We calculated the formation energy, mean nearest-neighbour distance and density of 10 crystals of space group P-62m that contain silver with PET-OMat-S, using UPET 0.3.1, and collected the results in the table below.

| crystal | formation energy (eV/atom) | mean nearest-neighbour distance (Å) | density (g/cm³) |
|---|---|---|---|
| GaAg2 | -0.052 | 2.77 | 9.112 |
| AlAg5 | -0.054 | 2.87 | 9.018 |
| Tl5AgSe3 | -0.241 | 2.96 | 7.720 |
| TiAgGe | -0.206 | 2.64 | 7.428 |
| ScAgGe | -0.566 | 2.73 | 6.665 |
| YAgSi | -0.613 | 2.78 | 6.184 |
| Ca3Ag3AsP2 | -0.765 | 2.80 | 5.157 |
| K5AgTe3 | -0.810 | 3.18 | 2.814 |
| K5AgSe3 | -0.865 | 3.01 | 2.638 |
| K5AgS3 | -0.825 | 2.91 | 2.177 |

As a rule of thumb for this table, the higher the density, the higher the formation energy, although the trend is not strict. The trend does not hold for Tl5AgSe3 and TiAgGe. The density is 7.720 g/cm³ for Tl5AgSe3 and 7.428 g/cm³ for TiAgGe, while the formation energy is -0.241 eV/atom for Tl5AgSe3, which is lower than the -0.206 eV/atom of TiAgGe. Across the series K5AgS3 -0.825 eV/atom, K5AgSe3 -0.865 eV/atom, K5AgTe3 -0.810 eV/atom, where a single element moves down its group, the formation energy changes direction along the way.